The table below gives the defect formation energy and outward shift of the neighbours of 13 point defects in crystals that contain gallium, as calculated with PBE in VASP.

| crystal | crystal structure | defect | defect formation energy (eV) | mean outward shift of neighbours (Å) |
|---|---|---|---|---|
| Al2GaInO6 | R3 | Al-on-In antisite, cell of 40 atoms | −3.486 | −0.172 |
| GaCuS2 | P3m1 | Cu vacancy, −4.5% biaxial strain in the (0001) plane, cell of 35 atoms | −0.208 | −0.132 |
| GaIn2Sb3 | P3m1 | Ga-on-In antisite (site 1 of 2), cell of 24 atoms | −0.052 | −0.119 |
| GaIn4As2P3 | Cm | P-on-As antisite (site 2 of 2), cell of 30 atoms | −0.030 | −0.067 |
| YAl2GaN4 | P-42m | Ga-on-Al antisite, cell of 32 atoms | 1.722 | 0.067 |
| GaInCu2S4 | I-4 | In vacancy, cell of 31 atoms | 2.584 | −0.113 |
| GaInAsP | P3m1 | As vacancy (next to 3 Ga and 1 In), cell of 31 atoms | 2.722 | −0.068 |
| Ga4As3P | I-42m | P vacancy, cell of 31 atoms | 3.045 | −0.117 |
| Al2GaSb3 | P3m1 | Sb vacancy (next to 3 Al and 1 Ga), cell of 23 atoms | 3.100 | −0.133 |
| GaAlAs2 | R3m | Ga vacancy, cell of 27 atoms | 3.514 | −0.190 |
| Ga4AsP3 | P-43m | Ga vacancy, cell of 31 atoms | 3.999 | −0.120 |
| CaGa4O7 | C2/c | O vacancy (site 4 of 4), cell of 23 atoms | 4.348 | −0.173 |
| GaAlN2 | P3m1 | N vacancy (next to 3 Al and 1 Ga), cell of 31 atoms | 5.078 | −0.032 |

The largest outward shift of the neighbours in the table is found for the Ga-on-Al antisite in YAl2GaN4 (0.067 Å), and the smallest for the Ga vacancy in GaAlAs2 (−0.190 Å). No clear tendency is found when the defect formation energy is compared with the outward shift of the neighbours in this set. The Al-on-In antisite in Al2GaInO6 and the O vacancy in CaGa4O7 have nearly the same outward shift of the neighbours (−0.172 Å and −0.173 Å), but clearly different defect formation energies: −3.486 eV and 4.348 eV.